Listed below are the outward shift of the neighbours and maximum shift of a host atom of 15 zinc vacancies, as calculated with Stillinger-Weber in LAMMPS 22 Jul 2025.

| crystal | crystal structure | defect | mean outward shift of neighbours (Å) | max. shift of a host atom (Å) |
|---|---|---|---|---|
| Zn2Cd3SeS4 | R3m | Zn vacancy (next to 3 S and 1 Se), cell of 29 atoms | 0.12 | 0.17 |
| Zn3TeSeS | P3m1 | Zn vacancy (next to 3 Se and 1 Te), +0.75% biaxial strain in the (0001) plane, cell of 23 atoms | 0.04 | 0.07 |
| Zn5CdS6 | P3m1 | Zn vacancy (site 1 of 5), cell of 35 atoms | −0.33 | 0.33 |
| ZnHg3Te2Se2 | Cm | Zn vacancy, cell of 31 atoms | −0.05 | 0.42 |
| ZnS | R3m | Zn vacancy (site 5 of 5), cell of 39 atoms | −0.32 | 0.34 |
| ZnCdSe2 | R3m | Zn vacancy, cell of 27 atoms | −0.22 | 0.72 |
| Zn7HgTe2S6 | P3m1 | Zn vacancy (site 1 of 7), cell of 47 atoms | 0.10 | 0.15 |
| Zn4Cd4Te7S | Cm | Zn vacancy (site 2 of 4), cell of 31 atoms | 0.03 | 0.31 |
| Zn3Cd3SeS5 | Cm | Zn vacancy (site 1 of 3), cell of 23 atoms | 0.11 | 0.20 |
| Zn3CdHgS5 | R3m | Zn vacancy (site 2 of 3), cell of 29 atoms | −0.33 | 0.35 |
| Zn3HgS4 | P-4m2 | Zn vacancy (site 1 of 2), +1.2% biaxial strain in the (001) plane, cell of 31 atoms | −0.33 | 0.38 |
| ZnCdHgTe3 | P3m1 | Zn vacancy, −2.4% biaxial strain in the (0001) plane, cell of 23 atoms | −0.32 | 1.00 |
| ZnCd2HgS4 | P3m1 | Zn vacancy, cell of 31 atoms | −0.20 | 0.66 |
| HgZnTe2 | P-4m2 | Zn vacancy, cell of 31 atoms | −0.44 | 0.46 |
| Zn2SeS | P-4m2 | Zn vacancy, cell of 31 atoms | −0.11 | 0.31 |

Looking at the outward shift of the neighbours column, the values range from −0.44 Å for the Zn vacancy in HgZnTe2 up to 0.12 Å for the Zn vacancy in Zn2Cd3SeS4. On the whole, a larger maximum shift of a host atom tends to come with a smaller outward shift of the neighbours. This does not hold for the Zn vacancy in ZnCd2HgS4 and the Zn vacancy in Zn5CdS6. The maximum shift of a host atom of the Zn vacancy in ZnCd2HgS4 is larger (0.66 Å against 0.33 Å), but its outward shift of the neighbours of −0.20 Å is larger than the −0.33 Å of the Zn vacancy in Zn5CdS6. Among the entries, 6 crystals contain selenium. Their outward shift of the neighbours averages −0.02 Å, and that of the other crystals −0.24 Å.